## Crystals that contain fluorine compared by refractive index, formation energy and effective electron mass

Here are 15 crystals that contain fluorine, with their refractive index, formation energy and effective electron mass as calculated with PBEsol using VASP.

```json
[
  {"crystal": "NaAsF6 (R-3)", "long-wavelength refractive index": 1.37, "formation energy (eV/atom)": -2.3591, "electron mass (mₑ)": 0.8},
  {"crystal": "NaMgF3 (Cmcm)", "long-wavelength refractive index": 1.41, "formation energy (eV/atom)": -3.2302, "electron mass (mₑ)": 0.5},
  {"crystal": "NaLiMg2F6 (Amm2)", "long-wavelength refractive index": 1.42, "formation energy (eV/atom)": -3.2364, "electron mass (mₑ)": 0.6},
  {"crystal": "AlIn2F9 (P-3m1)", "long-wavelength refractive index": 1.43, "formation energy (eV/atom)": -2.8423, "electron mass (mₑ)": 0.5},
  {"crystal": "Mg3ZnF8 (Immm)", "long-wavelength refractive index": 1.46, "formation energy (eV/atom)": -3.2508, "electron mass (mₑ)": 0.5},
  {"crystal": "CsKPdF6 (F-43m)", "long-wavelength refractive index": 1.53, "formation energy (eV/atom)": -2.1405, "electron mass (mₑ)": 2.7},
  {"crystal": "LiYF4 (I4_1/a)", "long-wavelength refractive index": 1.54, "formation energy (eV/atom)": -3.7984, "electron mass (mₑ)": 0.6},
  {"crystal": "ThCs2F6 (P-62m)", "long-wavelength refractive index": 1.60, "formation energy (eV/atom)": -3.6145, "electron mass (mₑ)": 0.9},
  {"crystal": "AlAg2F5 (P4/mmm)", "long-wavelength refractive index": 1.65, "formation energy (eV/atom)": -2.1615, "electron mass (mₑ)": 0.5},
  {"crystal": "Cs2BrF (Heusler)", "long-wavelength refractive index": 1.70, "formation energy (eV/atom)": -2.1250, "electron mass (mₑ)": 0.4},
  {"crystal": "CsPbF3 (R3c)", "long-wavelength refractive index": 1.74, "formation energy (eV/atom)": -2.5162, "electron mass (mₑ)": 0.8},
  {"crystal": "ZnCd2Br4F2 (I4/mmm)", "long-wavelength refractive index": 1.81, "formation energy (eV/atom)": -1.2202, "electron mass (mₑ)": 0.3},
  {"crystal": "AgBiF4 (Pmn2_1)", "long-wavelength refractive index": 1.91, "formation energy (eV/atom)": -1.9241, "electron mass (mₑ)": 0.6},
  {"crystal": "SrCaNF (R3m)", "long-wavelength refractive index": 2.15, "formation energy (eV/atom)": -2.0156, "electron mass (mₑ)": 0.4},
  {"crystal": "Hg2IF (I4mm)", "long-wavelength refractive index": 2.45, "formation energy (eV/atom)": -0.7126, "electron mass (mₑ)": 0.7}
]
```

As a rule, refractive index and formation energy rise together in this table. LiYF4 and NaAsF6 go against this tendency. LiYF4 has the higher refractive index (1.54 against 1.37), yet its formation energy is lower than that of NaAsF6: -3.7984 eV/atom compared with -2.3591 eV/atom.

ThCs2F6 and AlIn2F9 break the pattern too: ThCs2F6 has the higher refractive index of the two (1.60 against 1.43), yet its formation energy of -3.6145 eV/atom is lower than the -2.8423 eV/atom of AlIn2F9. Although CsKPdF6 and LiYF4 share nearly the same refractive index (1.53 and 1.54), they differ clearly in formation energy, with -2.1405 eV/atom and -3.7984 eV/atom.